**Computed lattice parameter a, density and formation energy: crystals of space group I-42m that contain selenium**

PET-OMat-S calculations in UPET 0.3.1 give the lattice parameter a, density and formation energy shown below for 12 crystals of space group I-42m that contain selenium.

| crystal | a (Å) | density (g/cm³) | formation energy (eV/atom) |
|---|---|---|---|
| HfCoCu2Se4 | 5.718 | 6.17 | -0.4351 |
| CoCu2SnSe4 | 5.741 | 5.55 | -0.2356 |
| Ca2GaCuSe4 | 6.084 | 3.82 | -1.0395 |
| CdCu2GeSe4 | 5.823 | 5.46 | -0.3405 |
| CoCu2GeSe4 | 5.609 | 5.42 | -0.2039 |
| AlInTl2Se4 | 8.260 | 6.26 | -0.6453 |
| Rb3SbSe4 | 7.511 | 2.96 | -0.7697 |
| Rb3VSe4 | 7.337 | 2.88 | -0.9741 |
| ZnIn2Se4 | 5.888 | 5.08 | -0.6021 |
| Cu2HgSnSe4 | 5.918 | 6.21 | -0.2716 |
| ScZn2CuSe4 | 5.743 | 4.76 | -0.8269 |
| Cu3AsSe4 | 5.626 | 5.46 | -0.1533 |

A larger lattice parameter a mostly goes with a lower formation energy. One case against the tendency is AlInTl2Se4 versus Ca2GaCuSe4: lattice parameter an 8.260 Å against 6.084 Å, but formation energy -0.6453 eV/atom against -1.0395 eV/atom, so the formation energy of AlInTl2Se4 is higher.